Calculations with VASP 6.6.1 at the TPSS level yielded the minimum direct gaps reported below for 12 crystals that contain silicon. The geometries were taken from earlier relaxations performed with PBEsol. The column of mean atomic masses is derived from the formulas and is not a result of the calculations.

| crystal | structure | minimum direct gap (eV) | mean atomic mass (u) |
|---|---|---|---|
| Hf2SiSnO8 | I-4m2 | 3.68 | 53 |
| Si3Sn2C5 | R3m | 1.90 | 38 |
| SiC | zinc blende | 4.49 | 20 |
| SiO2 | Pnma | 6.04 | 20 |
| Si4Ge5Sn | I-4m2 | 0.23 | 59 |
| Si3GeO8 | C2 | 5.09 | 24 |
| Si3SnO8 | P3 | 3.73 | 28 |
| HfSiC2 | R3m | 1.26 | 58 |
| Si5SnC6 | P3m1 | 2.28 | 28 |
| SiTeO4 | Cmmm | 0.83 | 37 |
| MgSiN2 | Pna2_1 | 4.55 | 20 |
| HfSi2SnO8 | Pm | 2.52 | 40 |

The largest minimum direct gap in the table is found for SiO2, at 6.04 eV, and the smallest for Si4Ge5Sn, at 0.23 eV. Across the table, the minimum direct gap generally runs opposite to the mean atomic mass: where the mean atomic mass is higher, the minimum direct gap is usually smaller.

For Hf2SiSnO8 and SiTeO4 the tendency does not hold. With 53 u, the mean atomic mass of Hf2SiSnO8 is higher than the 37 u of SiTeO4, yet its minimum direct gap, 3.68 eV, is larger than 0.83 eV. Another case of this kind is Si3GeO8, whose mean atomic mass of 24 u exceeds the 20 u of SiC, yet whose minimum direct gap of 5.09 eV is larger than the corresponding 4.49 eV.